**Calculated values of formation energy, density of states near the Fermi level and density for crystals of space group I-4m2**

This table holds calculated values, not measured ones: the formation energy, density of states near the Fermi level and density of 14 crystals of space group I-4m2, obtained with PBEsol in VASP.

```
crystal,formation energy (eV/atom),DOS within 0.2 eV of the Fermi level (states/eV per atom),density (g/cm³)
Bi2AsSeCl,0.00,0.12,7.5
LaNbS4,-1.17,0.13,3.6
Ga2InBi2P,0.03,0.15,6.7
Si2GeSnC2,0.44,0.19,4.9
GaSb2AsP2,0.15,0.24,4.9
Ga2InSbN2,0.06,0.27,6.3
SrNiAgP2,-0.57,0.30,6.2
Ga3SbN2,-0.14,0.37,6.1
SrNiCuAs2,-0.61,0.38,6.8
FePtB2,-0.15,0.62,12.3
CoNiCuMo,0.09,0.77,9.9
NbAl2Pt,-0.54,0.78,9.2
ZrHfNiSi2,-0.45,0.85,7.7
HfVNiSi2,-0.55,0.95,8.0
```

As a tendency, the density of states near the Fermi level and the density rise together in this table. Ga3SbN2 and Bi2AsSeCl go against this: with 0.37 states/eV per atom against 0.12 states/eV per atom, Ga3SbN2 has the higher density of states near the Fermi level, while its density (6.1 g/cm³) is lower than that of Bi2AsSeCl (7.5 g/cm³). The tendency is likewise broken by ZrHfNiSi2 and FePtB2: the density of states near the Fermi level is higher for ZrHfNiSi2 (0.85 states/eV per atom) than for FePtB2 (0.62 states/eV per atom), but the density is lower for ZrHfNiSi2 (7.7 g/cm³) than for FePtB2 (12.3 g/cm³). The density ranges from 3.6 g/cm³ for LaNbS4 to 12.3 g/cm³ for FePtB2.